Data set: outward shift of the neighbours, maximum shift of a host atom and defect formation energy of point defects in crystals that contain oxygen

The table below gives calculated outward shift of the neighbours, maximum shift of a host atom and defect formation energy for 17 point defects in crystals that contain oxygen, obtained with SevenNet-0+D3(BJ) as implemented in SevenNet 0.13.0.

```
crystal,crystal structure,defect,mean outward shift of neighbours (Å),max. shift of a host atom (Å),defect formation energy (eV)
SiGe3N4O2,P1,"O vacancy (next to 2 Ge), cell of 29 atoms",-0.26,0.29,3.81
HfSnO4,Cmmm,"O vacancy (next to 2 Hf and 1 Sn), −0.75% biaxial strain in the (001) plane, cell of 23 atoms",-0.10,0.68,5.24
TiGeO4,I4_1/a,"O vacancy, cell of 23 atoms",-0.08,0.45,3.61
Si3GeO8,Cmmm,"Si-on-Ge antisite, cell of 48 atoms",-0.07,0.08,-3.08
CuRhO2,R-3m,"Cu-on-Rh antisite, cell of 28 atoms",-0.02,0.08,0.01
Nb2O5,C2/c,"Nb vacancy, cell of 27 atoms",0.04,0.63,7.36
SnO2,Pbca,"O vacancy (site 2 of 2), cell of 47 atoms",0.05,0.16,1.50
Sc3GaO6,R-3,"Sc-on-Ga antisite, cell of 40 atoms",0.07,0.08,-4.40
Ba2Ta2O7,Imma,"Ba vacancy (4-fold site), cell of 43 atoms",0.07,0.16,7.53
BaSrHf2O6,Cmmm,"Hf vacancy, cell of 29 atoms",0.07,0.41,16.84
InGaZnO4,R3m,"Zn-on-Ga antisite, cell of 28 atoms",0.08,0.11,2.07
LiNO3,R-3c,"Li vacancy, cell of 39 atoms",0.08,0.11,4.34
PbTiO3,P4mm,"O vacancy (next to 2 Ti), cell of 29 atoms",0.11,0.17,5.10
La4Ti3O12,R-3,"La vacancy (6-fold site), cell of 37 atoms",0.12,0.28,12.82
MgAl2SiO6,P-3m1,"Mg-on-Si antisite, cell of 40 atoms",0.16,0.18,2.45
TiSiO4,Cmmm,"O vacancy (next to 1 Si and 2 Ti), cell of 23 atoms",0.19,0.27,4.72
HfTiO4,Cm,"O vacancy (next to 3 Ti), cell of 35 atoms",0.21,0.24,4.83
```

The mean maximum shift of a host atom is 0.44 Å for the 3 crystals that contain hafnium and 0.22 Å for those that do not. Sorting the table by maximum shift of a host atom shows that the defect formation energy is mostly higher where the maximum shift of a host atom is larger, though not in every case. The trend does not hold for the O vacancy in TiGeO4 and the Ba vacancy in Ba2Ta2O7. Although the O vacancy in TiGeO4 has the larger maximum shift of a host atom of the two (0.45 Å versus 0.16 Å), its defect formation energy of 3.61 eV is lower than that of the Ba vacancy in Ba2Ta2O7 (7.53 eV). Every defect in this data set is neutral, and the energies assume that atoms are exchanged with the pure elements.